The 15 crystals of space group Imm2 in the table below are compared by their estimated Vickers hardness, volume per atom and Debye temperature. Every entry is a calculated value, obtained with PET-OMat-S+D3(BJ) as implemented in UPET.

```
crystal      estimated Vickers hardness (GPa)  volume per atom (Å³)  elastic Debye temperature (K)
AlGa2Sb2As                               4.83                  26.8                            280
Ga3AsP2                                  7.00                  21.0                            382
In5AsP4                                  4.45                  26.1                            274
Ga3SbAsP                                 5.44                  23.8                            306
Al2InP2N                                 7.40                  18.1                            458
Al5AsP4                                  6.77                  20.7                            494
Al5B2P7                                  9.03                  17.4                            619
Ge3Sn3N8                                17.80                  11.7                            599
Al2InSbAs2                               4.23                  26.4                            275
Al3AsP2                                  6.62                  21.0                            470
Al2In5As6P                               4.41                  26.3                            270
Al2InSbP2                                4.61                  24.3                            317
Al2InAsP2                                5.76                  22.6                            375
AlGa4In2Sb7                              3.84                  30.6                            230
AlGa4In2As7                              5.01                  24.4                            290
```

Broadly speaking, estimated Vickers hardness and volume per atom move in opposite directions in this table. The tendency does not hold everywhere. For AlGa2Sb2As, the estimated Vickers hardness is 4.83 GPa, above the 4.45 GPa of In5AsP4, but the volume per atom of AlGa2Sb2As, 26.8 Å³, is larger than that of In5AsP4, 26.1 Å³. The 5 crystals that contain antimony have a mean volume per atom of 26.4 Å³, the others one of 20.9 Å³.